For 11 crystals that contain hafnium, the formation energy, density and volume per atom were calculated with PBEsol using the unnamed plane-wave code. The values are given below. No calculation is needed for the mean atomic mass, which is fixed by the formula of each crystal. These results say nothing about whether all the crystals can be produced. Some of them are purely hypothetical.

| crystal | formation energy (eV/atom) | mean atomic mass (u) | density (g/cm³) | volume per atom (Å³) |
|---|---|---|---|---|
| HfAu3 (R-3m) | -0.37 | 192.35 | 17.84 | 17.90 |
| HfTaN2 (P6_3/mmc) | -1.49 | 96.86 | 14.78 | 10.88 |
| Hf3Nb2CN4 (R-3m) | -1.50 | 78.93 | 11.74 | 11.17 |
| HfVMo2 (P2/m) | 0.05 | 105.33 | 11.02 | 15.88 |
| HfTiMo2N4 (P2/m) | -1.11 | 59.29 | 9.68 | 10.17 |
| ZrHf2VSi4 (Pmm2) | -0.49 | 76.44 | 7.77 | 16.34 |
| HfAl2 (P6/mmm) | -0.34 | 77.48 | 7.45 | 17.27 |
| HfTi3Si4 (Pmmm) | -0.58 | 54.30 | 6.07 | 14.87 |
| ZrHfS4 (R-3m) | -1.37 | 66.33 | 6.01 | 18.34 |
| HfSi4GeN8 (Pm) | -0.99 | 33.97 | 4.82 | 11.70 |
| HfCoF6 (Fm-3m) | -2.94 | 43.93 | 4.54 | 16.06 |

- On the whole, mean atomic mass increases along with density: where the density is higher, the mean atomic mass is usually higher too.
- A counterexample is given by HfTiMo2N4 and HfAl2. Although HfTiMo2N4 has the higher density (9.68 g/cm³ against 7.45 g/cm³), a lower mean atomic mass is obtained for it (59.29 u against 77.48 u).
- The lower density of HfAl2 compared with HfTiMo2N4 is due to the larger volume per atom (17.27 Å³, against 10.17 Å³). This outweighs the heavier atoms of HfAl2, because density is mean atomic mass over volume per atom.
- Of all entries, HfAu3 has the highest density, at 17.84 g/cm³, while HfCoF6 has the lowest density, at 4.54 g/cm³.